I ran SevenNet-0 calculations in SevenNet 0.13.0 for 15 crystals of space group Pmn2_1, and the table gives their minimum optical phonon frequency, transverse speed of sound and Poisson's ratio.

| crystal | min. optical phonon at Γ (cm⁻¹) | transverse speed of sound (km/s) | Poisson's ratio |
|---|---|---|---|
| GaPt2Sb | 49 | 1.21 | 0.426 |
| LiAgCl2 | 24 | 1.37 | 0.391 |
| InNi2Sb | 50 | 1.40 | 0.423 |
| CoAg2GeSe4 | 33 | 1.41 | 0.372 |
| NiPtSiGe | 52 | 1.62 | 0.410 |
| AlCuTe2 | 43 | 1.75 | 0.354 |
| PtRuSiGe | 57 | 1.77 | 0.387 |
| PbSO4 | 33 | 1.78 | 0.307 |
| IrRuSiGe | 69 | 2.05 | 0.372 |
| Ti2Pd2SiGe | 70 | 2.10 | 0.399 |
| Ni2SiGe | 92 | 2.11 | 0.402 |
| TaIrO4 | 53 | 2.27 | 0.381 |
| TiCo2MoSi2 | 104 | 2.79 | 0.385 |
| YTi2CuO6 | 52 | 2.93 | 0.322 |
| YTi2AgO6 | 62 | 2.97 | 0.343 |

The minimum optical phonon frequency and the transverse speed of sound tend to move together in this set: crystals with a higher minimum optical phonon frequency usually have a higher transverse speed of sound. IrRuSiGe does not follow this: its minimum optical phonon frequency is higher than that of YTi2CuO6 (69 cm⁻¹ against 52 cm⁻¹), yet its transverse speed of sound is lower (2.05 km/s against 2.93 km/s). The highest minimum optical phonon frequency in the table belongs to TiCo2MoSi2 (104 cm⁻¹), the lowest to LiAgCl2 (24 cm⁻¹).